The substitution energy, distance to the site's neighbours and maximum gap near the Fermi level of 11 point defects in crystals that contain oxygen were calculated with PBEsol, using the unnamed plane-wave code, and are given in the table.

```
crystal  crystal structure                      defect  substitution energy (eV)  mean distance to neighbours (Å)  max. gap near the Fermi level (eV)
BaTiO3                Amm2   S-doped, cell of 40 atoms                       4.0                            2.310                                1.91
MgO2                  Pa-3  Na-doped, cell of 48 atoms                       4.0                            2.264                                3.79
In2O3                  R3m  Ce-doped, cell of 35 atoms                      -4.0                            2.164                                0.79
MgZn2O3                 Cm   Y-doped, cell of 36 atoms                      -0.8                            2.137                                1.32
CuScO2            P6_3/mmc  Hf-doped, cell of 32 atoms                       1.8                            2.096                                2.17
KNbO3                 Amm2  Zr-doped, cell of 40 atoms                       0.4                            2.087                                2.09
TiO2                P6_222  Yb-doped, cell of 27 atoms                       3.7                            2.057                                3.23
Si2SnO6                 C2  In-doped, cell of 36 atoms                       2.4                            2.024                                3.21
TiNiO3                 R-3  Cr-doped, cell of 40 atoms                      -2.3                            1.983                                0.66
Mg3ZnO4              Pm-3m  Al-doped, cell of 64 atoms                      -1.8                            1.952                                2.07
HfPbO3                Pbam  Al-doped, cell of 40 atoms                      -0.8                            1.832                                2.74
```

A higher substitution energy generally goes with a larger maximum gap near the Fermi level here, though not in every case. S-doped BaTiO3 and Al-doped HfPbO3 go against this: S-doped BaTiO3 has the higher substitution energy (4.0 eV against -0.8 eV) but the smaller maximum gap near the Fermi level (1.91 eV against 2.74 eV).

The defects are neutral. Their energies are for atoms exchanged with the pure elements.